This table gives calculated values, not measured ones: the Fermi velocities of 15 crystals that contain indium, obtained with LDA in Elk. Before these calculations, we relax all crystal structures with PBE. The mean atomic mass column derives from the formula of each crystal, not from the calculations.

| crystal | mean atomic mass (u) | mean Fermi velocity (×10⁵ m/s) |
|---|---|---|
| InPt3 (Cu3Au type) | 175.01 | 3.8 |
| In2Bi (P6/mmm) | 146.21 | 9.2 |
| InTe (rock salt) | 121.21 | 9.4 |
| InSb (Pmmn) | 118.29 | 8.1 |
| InSe (rock salt) | 96.90 | 8.2 |
| InAs (rock salt) | 94.87 | 8.3 |
| InCu (R-3m) | 89.18 | 11.8 |
| MgInAg2 (Heusler) | 88.72 | 13.8 |
| MgInPd2 (Heusler) | 87.99 | 9.4 |
| InAgO (P4/mmm) | 79.56 | 6.6 |
| InS (rock salt) | 73.44 | 7.6 |
| InSi (wurtzite) | 71.45 | 7.3 |
| InSi (rock salt) | 71.45 | 12.0 |
| InSi (I-4m2) | 71.45 | 10.0 |
| MgInNi2 (Heusler) | 64.13 | 6.0 |

Sorting by mean atomic mass leaves the Fermi velocity without a recognizable pattern. A close match in mean atomic mass (88.72 u for MgInAg2, 87.99 u for MgInPd2) comes with a clear difference in Fermi velocity (13.8 ×10⁵ m/s for MgInAg2, 9.4 ×10⁵ m/s for MgInPd2). MgInAg2 has the highest Fermi velocity in the table, at 13.8 ×10⁵ m/s, and InPt3 the lowest, at 3.8 ×10⁵ m/s.